The mean nearest-neighbour distance, formation energy and density of 14 crystals that contain carbon were calculated with PBE+D3(BJ) in VASP 6.6.1 and are tabulated below. Mean atomic mass is fixed by the formula and needs no calculation.

<table>
<tr><th>crystal</th><th>structure</th><th>mean atomic mass (u)</th><th>mean nearest-neighbour distance (Å)</th><th>formation energy (eV/atom)</th><th>density (g/cm³)</th></tr>
<tr><td>SiC</td><td>WC type</td><td>20.05</td><td>2.0727</td><td>0.94</td><td>3.764</td></tr>
<tr><td>Li2Be2SeC</td><td>P4mm</td><td>20.48</td><td>2.0782</td><td>−0.36</td><td>3.208</td></tr>
<tr><td>SiGe3C2O4</td><td>C2</td><td>33.40</td><td>1.7851</td><td>−0.93</td><td>4.700</td></tr>
<tr><td>PbC7</td><td>P-6m2</td><td>36.41</td><td>1.7186</td><td>2.78</td><td>4.673</td></tr>
<tr><td>VGeBC</td><td>R3m</td><td>36.60</td><td>1.9542</td><td>0.13</td><td>5.289</td></tr>
<tr><td>WMoC2O2</td><td>Cm</td><td>55.97</td><td>1.6294</td><td>−0.22</td><td>8.534</td></tr>
<tr><td>YCBr</td><td>C2/m</td><td>60.27</td><td>2.1742</td><td>−1.26</td><td>4.719</td></tr>
<tr><td>Y2C2IBr</td><td>Cm</td><td>68.11</td><td>2.2097</td><td>−1.17</td><td>4.996</td></tr>
<tr><td>K4PbTeC</td><td>R3m</td><td>71.89</td><td>2.9490</td><td>0.07</td><td>2.971</td></tr>
<tr><td>Hf2CO2</td><td>I4/mmm</td><td>80.20</td><td>2.1703</td><td>−1.26</td><td>8.686</td></tr>
<tr><td>NbBiC2</td><td>P6_3mc</td><td>81.48</td><td>2.1206</td><td>0.84</td><td>7.337</td></tr>
<tr><td>In4TeSeC2</td><td>R3m</td><td>86.23</td><td>2.3470</td><td>0.44</td><td>6.088</td></tr>
<tr><td>TaBiC2</td><td>P6_3mc</td><td>103.49</td><td>2.1264</td><td>0.79</td><td>9.429</td></tr>
<tr><td>Hf2Se2C</td><td>I4/mmm</td><td>105.39</td><td>2.4264</td><td>−0.75</td><td>8.169</td></tr>
</table>

The largest mean nearest-neighbour distance, 2.9490 Å, belongs to K4PbTeC, the smallest, 1.6294 Å, to WMoC2O2. A higher mean atomic mass tends to go with a larger mean nearest-neighbour distance. WMoC2O2 departs from this: its mean atomic mass is higher than that of SiC (55.97 u against 20.05 u), yet its mean nearest-neighbour distance is smaller (1.6294 Å against 2.0727 Å).